A computational survey of outward shift of the neighbours and maximum shift of a host atom in point defects in crystals that contain tellurium

For 21 point defects in crystals that contain tellurium, the outward shift of the neighbours and maximum shift of a host atom given below were computed with the unnamed plane-wave code at the PBEsol level.

| crystal | crystal structure | defect | mean outward shift of neighbours (Å) | max. shift of a host atom (Å) |
|---|---|---|---|---|
| ZnHg3Te2Se2 | Cm | Te-on-Zn antisite, cell of 32 atoms | 0.234 | 0.65 |
| Mg3TeO6 | R-3 | Te-on-Mg antisite, cell of 40 atoms | 0.215 | 0.44 |
| CdTe | zinc blende | Te-on-Cd antisite, cell of 32 atoms | 0.170 | 0.29 |
| Pb7Te2S5 | C2/m | Pb-on-S antisite (site 3 of 3), cell of 28 atoms | 0.118 | 0.22 |
| Sn3PbTe4 | Cmmm | Te-on-Sn antisite (site 2 of 2), cell of 32 atoms | 0.063 | 0.08 |
| Mg2TeS | P3m1 | Te vacancy (site 1 of 2), cell of 31 atoms | 0.036 | 1.49 |
| Y8SbAs3Te4 | R-3m | Y vacancy (next to 3 As and 3 Te), cell of 31 atoms | −0.009 | 0.10 |
| Zn5CdTe6 | Cm | Te vacancy (site 3 of 6), cell of 23 atoms | −0.027 | 1.27 |
| LaNdTe6 | – | Nd vacancy, sheet, cell of 31 atoms | −0.042 | 0.15 |
| RbTlTe | Pnma | Tl-on-Rb antisite, cell of 24 atoms | −0.061 | 0.14 |
| Zn3Cd3Te4Se2 | P3m1 | Te vacancy (site 3 of 4), cell of 35 atoms | −0.101 | 0.96 |
| Mg2Cd2Te3Se | Pmmm | Se-on-Te antisite (next to 2 Cd and 4 Mg), cell of 32 atoms | −0.121 | 0.30 |
| Cd3Te2Se | C2 | Se-on-Te antisite, cell of 24 atoms | −0.133 | 0.14 |
| GeSn4Te5 | R-3m | Sn-on-Te antisite (site 1 of 3), cell of 30 atoms | −0.133 | 0.14 |
| ZnCdHg2Te4 | I-4 | Zn-on-Hg antisite (site 2 of 2), cell of 32 atoms | −0.143 | 0.15 |
| MgZn4Te2Se3 | Cm | Zn-on-Te antisite (next to 4 Zn), cell of 30 atoms | −0.166 | 0.81 |
| MgZn4Te5 | R3m | Zn vacancy (site 1 of 4), cell of 29 atoms | −0.173 | 0.22 |
| Ga3Te2Se | – | Ga vacancy (site 6 of 6), sheet, cell of 35 atoms | −0.184 | 0.60 |
| ZnCdTe2 | P-4m2 | Cd vacancy, cell of 31 atoms | −0.290 | 0.30 |
| MgZn3TeS3 | P3m1 | Te vacancy, cell of 31 atoms | −0.322 | 0.61 |
| MnTe | Cmc2_1 | Mn-on-Te antisite, cell of 32 atoms | −0.862 | 0.93 |

Within this table, no clear relation between the maximum shift of a host atom and the outward shift of the neighbours is apparent. Of all entries, the Te vacancy in Mg2TeS shows the largest maximum shift of a host atom, 1.49 Å, whereas the maximum shift of a host atom of the Te-on-Sn antisite in Sn3PbTe4, 0.08 Å, is the smallest.